Computed minimum optical phonon frequency and density of crystals of space group Cmmm that contain selenium

This table covers 12 crystals of space group Cmmm that contain selenium. For each crystal it gives minimum optical phonon frequency and density, as calculated with PET-OMAD-S in UPET 0.3.1.

```
crystal     min. optical phonon at Γ (cm⁻¹)  density (g/cm³)
W2SeO9                              -289.51             5.84
MoSe2O9                             -209.76             4.24
WMoSe6                              -110.18             4.98
NbSbSe4                             -102.34             5.60
Ge3SnSe4                             -86.98             5.98
Ta3WSe8                              -79.95             8.51
W2Se3O3                              -29.21             6.70
Cd4TeSeS2                            -26.31             6.71
TaNbW2Se8                             15.40             8.08
NbWSe4                                15.97             7.57
Li3BiSe4                              50.37             5.59
Mg2Cd2SeS3                            56.06             4.81
```

Across this table, knowing the density of a crystal says little about its minimum optical phonon frequency. Crystals that contain tungsten number 6. Their density averages 6.95 g/cm³. The rest average 5.49 g/cm³.

Some phonon frequencies in the table may be negative. Each negative value represents an imaginary frequency. An imaginary frequency marks the structure as unstable in this form.